### Table of ionisation energy, electron affinity and band gap for films that contain antimony

Calculations with PBE in SIESTA provided the ionisation energy, electron affinity and band gap of the 11 films that contain antimony in the table. Structural relaxation was carried out beforehand with PBEsol.

```
crystal            crystal structure    film  ionisation energy (eV)  electron affinity (eV)  band gap (eV)
Ga3SbAs2(100)                   Imm2   6.2 Å                     4.7                     4.6            0.2
IrSbTe(010)                   Pca2_1  12.8 Å                     4.9                     4.4            0.4
In2SbAs(11-20)                   R3m   6.7 Å                     4.6                     4.3            0.3
MnSbS2Br(010)                   C2/m   3.8 Å                     5.4                     4.2            1.1
GaInSb2(11-20)                  P3m1   6.7 Å                     4.7                     4.2            0.5
AlGa2SbAs2(010)                 Imm2   8.3 Å                     4.7                     3.8            0.8
KSbO3(11-20)                     R-3   8.1 Å                     6.1                     3.8            2.3
Ga3Sb2As(11-20)                 P3m1   8.5 Å                     4.5                     3.8            0.8
GaIn4Sb2P3(11-20)                R3m   8.5 Å                     4.7                     3.7            1.0
GaInSbAs(11-20)                 P3m1   8.6 Å                     4.8                     3.6            1.2
AlIn2Sb2As(11-20)               P3m1   4.4 Å                     4.9                     3.5            1.5
```

For most pairs of crystals in the table, the one with the larger electron affinity has the smaller band gap. One deviation concerns MnSbS2Br(010) and AlGa2SbAs2(010): with 4.2 eV against 3.8 eV, MnSbS2Br(010) has the larger electron affinity, yet its band gap, 1.1 eV, is larger than the 0.8 eV of AlGa2SbAs2(010). KSbO3(11-20) and GaIn4Sb2P3(11-20) also depart from the trend. KSbO3(11-20) has the larger electron affinity (3.8 eV against 3.7 eV) but the larger band gap (2.3 eV against 1.0 eV). The largest electron affinity in the table is found for Ga3SbAs2(100), with 4.6 eV. The smallest electron affinity is that of AlIn2Sb2As(11-20), with 3.5 eV.